Young's modulus, transverse speed of sound and maximum zone-centre phonon frequency without LO shift computed for a set of crystals of space group Cm

This table records the Young's modulus, transverse speed of sound and maximum zone-centre phonon frequency without LO shift obtained for 11 crystals of space group Cm. All values were calculated with SevenNet-0 in SevenNet 0.13.0.

```
crystal      Young's modulus (GPa)  transverse speed of sound (km/s)  max. phonon at Γ, no LO shift (cm⁻¹)
In3SbAs2                     36.81                               1.6                                   196
Cd7Te4Se2S                   27.84                               1.4                                   228
CaMg2CdTe4                   24.32                               1.5                                   241
Hg2SeS                       29.32                               1.2                                   245
In3SbAsP                     39.99                               1.7                                   276
Al2In3As5                    57.26                               2.1                                   306
CoNi2RuSi8                   38.22                               1.6                                   340
AlIn5P6                      75.18                               2.6                                   367
Mg2Zn3O5                    112.22                               3.1                                   553
Mg3Zn3Cd2O8                  86.89                               2.6                                   573
Zr2HfNbO8                    79.44                               2.2                                   625
```

At 625 cm⁻¹, Zr2HfNbO8 showed the highest maximum zone-centre phonon frequency without LO shift of the table. In3SbAs2 showed the lowest maximum zone-centre phonon frequency without LO shift, at 196 cm⁻¹. Crystals with a higher maximum zone-centre phonon frequency without LO shift mostly had a higher Young's modulus as well. CaMg2CdTe4 was an exception when compared with In3SbAs2. Its maximum zone-centre phonon frequency without LO shift was higher, 241 cm⁻¹ against 196 cm⁻¹, and yet its Young's modulus was lower, 24.32 GPa against 36.81 GPa. Of the entries, 3 contain oxygen. Their mean maximum zone-centre phonon frequency without LO shift was 584 cm⁻¹, compared with 275 cm⁻¹ for the others.